## Young's modulus and Debye temperature of crystals that contain sulfur

Using VASP 6.6.1 with PBEsol, I calculated the Young's modulus and Debye temperature of 8 crystals that contain sulfur, as listed below. Unlike the other columns, the mean atomic mass came from the formula alone.

\begin{tabular}{lrrr}
\hline
crystal & mean atomic mass (u) & Young's modulus (GPa) & elastic Debye temperature (K) \\
\hline
Zn2HgS3 (P3m1) & 71 & 68.74 & 259 \\
Ge4Te3S (R3m) & 88 & 71.23 & 251 \\
Pb5Se3S2 (I4/mmm) & 134 & 78.80 & 215 \\
Ga2AgAsS2 (I-4m2) & 64 & 71.88 & 280 \\
Pb4SeS3 (Pmmm) & 125 & 81.60 & 225 \\
Pb2SeS (R-3m) & 131 & 79.76 & 218 \\
AlGaIn2S6 (R3) & 52 & 81.63 & 326 \\
ZnIn2Se2S2 (Cmm2) & 74 & 55.03 & 238 \\
\hline
\end{tabular}

AlGaIn2S6 had the highest Debye temperature in the table (326 K), and Pb5Se3S2 had the lowest Debye temperature (215 K). The Debye temperature and the mean atomic mass tended to move in opposite directions: where the Debye temperature was higher, the mean atomic mass was mostly lower. One exception was Ge4Te3S: its Debye temperature was higher than that of ZnIn2Se2S2 (251 K against 238 K), yet its mean atomic mass was higher (88 u against 74 u).